# Computed effective electron mass and band gap of crystals that contain indium

The table below contains 8 crystals that contain indium. For each of them it gives the effective electron mass and band gap, which were calculated with PBE using CP2K 2026.2.

```
crystal      structure  electron mass (mₑ)  band gap (eV)
Li2YInO4         I-4m2                0.39            2.4
ScAl2InN4         P2/m                0.55            1.9
Al3Ga3In2N8        P-4                0.18            1.6
YGa6InN8         P-42m                0.14            1.1
YSc2InN4           R3m                0.42            0.8
YSc2InN4          Pmm2                0.26            0.7
LiCr2InF8         I422                0.74            0.5
AlIn3As2P2        Amm2                0.04            0.4
```

Knowing the band gap of a crystal in this set does not tell you much about its effective electron mass. The band gap ranges from 0.4 eV for AlIn3As2P2 to 2.4 eV for Li2YInO4.